Computed mean nearest-neighbour distance and band gap of crystals that contain sulfur

Below you will find mean nearest-neighbour distance and band gap of 18 crystals that contain sulfur. The numbers come from r2SCAN calculations run in VASP 6.6.1. The mean atomic mass in the table is not a calculated result. It follows directly from the formula.

```
crystal,mean atomic mass (u),mean nearest-neighbour distance (Å),band gap (eV)
Ni3Pb2S2 (R-3m),94,2.3482,0.000
MgZnS2 (R-3m),38,2.2377,2.416
Mg2Cd2Te2SeS (Pmm2),80,2.6125,1.607
Hg5SeS4 (I-4m2),121,2.5846,0.000
TiS (P4/nmm),40,2.4641,0.000
Zr3HfSe4S4 (C2),75,2.5269,0.492
CsCuS2 (Cmcm),65,2.5320,1.140
HgTe4S (Pmmn),124,2.7480,0.000
TiS (WC type),40,2.4786,0.000
Ga2CuSbS2 (I-4m2),65,2.3868,0.000
Ga3Te2S (P-3m1),83,2.7875,0.000
Cu2GeS3 (Imm2),49,2.2461,0.000
Pb6SeS5 (P-6m2),124,2.9170,1.601
RbCr5S8 (C2/m),43,2.4459,0.806
CaTe4S (Cmcm),97,2.6861,0.000
In2S (Pn-3m),87,2.7944,0.000
Al4SiSN2 (I-42m),25,2.0674,0.000
GeSnTeS (P4/mmm),88,2.9246,0.000
```

Sorting by mean atomic mass mostly sorts by mean nearest-neighbour distance as well: crystals with a higher mean atomic mass generally show a larger mean nearest-neighbour distance. Ni3Pb2S2 goes against this: its mean atomic mass is higher than that of CsCuS2 (94 u against 65 u), yet its mean nearest-neighbour distance is smaller (2.3482 Å against 2.5320 Å).